Listed below are 10 crystals of space group P4/mmm together with their density, elastic constant C44, Poisson's ratio and mean nearest-neighbour distance. All values were obtained from PET-OMat-S calculations performed in UPET 0.3.1.

| crystal | density (g/cm³) | C44 (GPa) | Poisson's ratio | mean nearest-neighbour distance (Å) |
|---|---|---|---|---|
| YCoPb5 | 10.47 | 3 | 0.4253 | 3.016 |
| Sn2TeS | 5.63 | 9 | 0.3051 | 3.079 |
| BaGa4Ag3 | 6.72 | 12 | 0.3689 | 2.820 |
| In4NiAu | 8.85 | 29 | 0.3051 | 2.744 |
| LuPtSn2 | 11.69 | 36 | 0.3631 | 3.112 |
| Al4Ni3Ag | 6.20 | 76 | 0.3197 | 2.532 |
| InNi2Au | 12.05 | 79 | 0.3286 | 2.712 |
| TiInN2 | 6.90 | 80 | 0.2942 | 2.230 |
| Mn2ZnAl | 6.29 | 106 | 0.1848 | 2.620 |
| Fe5Ni2Pt3 | 12.97 | 121 | 0.2756 | 2.574 |

A higher elastic constant C44 goes, for most of the crystals, with a lower Poisson's ratio. The tendency does not hold for LuPtSn2 and Sn2TeS. Although the elastic constant C44 of LuPtSn2 is higher (36 GPa compared with 9 GPa), its Poisson's ratio, 0.3631, is higher than that of Sn2TeS, 0.3051. Values of the elastic constant C44 lie between 3 GPa, for YCoPb5, and 121 GPa, for Fe5Ni2Pt3.